Calculated maximum atomic spin moments for crystals of three elements

The following table covers 13 crystals of three elements. It shows their calculated maximum atomic spin moments, obtained with PW91 in VASP. These results rest on structures relaxed with PBE, which is another method than the one used here. One column needs no calculation at all. The mean atomic mass comes straight from the chemical formula.

```json
[
  {"crystal": "MnFePt6 (Fm-3m)", "mean atomic mass (u)": 160, "max. spin moment of an atom (μB)": 3.7},
  {"crystal": "CeAu4Si2 (Cmmm)", "mean atomic mass (u)": 141, "max. spin moment of an atom (μB)": 0.7},
  {"crystal": "Co2AuSn (P4/mmm)", "mean atomic mass (u)": 108, "max. spin moment of an atom (μB)": 0.7},
  {"crystal": "MnFePd6 (Fm-3m)", "mean atomic mass (u)": 94, "max. spin moment of an atom (μB)": 3.9},
  {"crystal": "Fe3Co2Pt (Cmmm)", "mean atomic mass (u)": 80, "max. spin moment of an atom (μB)": 2.8},
  {"crystal": "Ba2RuO4 (I4/mmm)", "mean atomic mass (u)": 63, "max. spin moment of an atom (μB)": 0.2},
  {"crystal": "BaRuO3 (cubic perovskite)", "mean atomic mass (u)": 57, "max. spin moment of an atom (μB)": 1.2},
  {"crystal": "SrRuO3 (Imma)", "mean atomic mass (u)": 47, "max. spin moment of an atom (μB)": 1.3},
  {"crystal": "VMnP2 (P-3m1)", "mean atomic mass (u)": 42, "max. spin moment of an atom (μB)": 1.7},
  {"crystal": "MnRuO3 (R3c)", "mean atomic mass (u)": 41, "max. spin moment of an atom (μB)": 3.3},
  {"crystal": "YCrO4 (I4_1/a)", "mean atomic mass (u)": 34, "max. spin moment of an atom (μB)": 0.9},
  {"crystal": "Ti4CrN5 (R-3m)", "mean atomic mass (u)": 31, "max. spin moment of an atom (μB)": 2.2},
  {"crystal": "MnCrB8 (C2/m)", "mean atomic mass (u)": 19, "max. spin moment of an atom (μB)": 0.6}
]
```

Put the mean atomic mass column next to the maximum atomic spin moment column and no pattern appears. In this set there is no clear link between them. MnFePd6 has the largest maximum atomic spin moment in the table, 3.9 μB. At the other end, Ba2RuO4 has the smallest maximum atomic spin moment, 0.2 μB.